Lattice parameter a and density of crystals of the Cu3Au type

The lattice parameter a and density of 8 crystals of the Cu3Au type were computed with PBE in VASP. The table collects the results. Unlike the other columns, the mean atomic mass comes from the formula, not from the calculations.

| crystal | a (Å) | density (g/cm³) | mean atomic mass (u) |
|---|---|---|---|
| Ta3I | 4.27 | 14.29 | 167.4 |
| Cs3W | 5.73 | 5.15 | 145.6 |
| WTe3 | 4.57 | 9.83 | 141.7 |
| WSn3 | 4.47 | 10.05 | 135.0 |
| Ru3Te | 3.96 | 11.56 | 107.7 |
| ScAs3 | 4.26 | 5.83 | 67.4 |
| Si3Br | 4.24 | 3.62 | 41.0 |
| ZnO3 | 3.39 | 4.82 | 28.3 |

The mean atomic mass and the lattice parameter a tend to rise together. The tendency does not hold for Ta3I and WTe3. Although the mean atomic mass of Ta3I is higher (167.4 u against 141.7 u), its lattice parameter a is smaller (4.27 Å against 4.57 Å). Cs3W has the largest lattice parameter a, at 5.73 Å, and ZnO3 the smallest, at 3.39 Å. The 3 crystals that contain tungsten have a mean lattice parameter a of 4.92 Å. The others have a mean of 4.02 Å.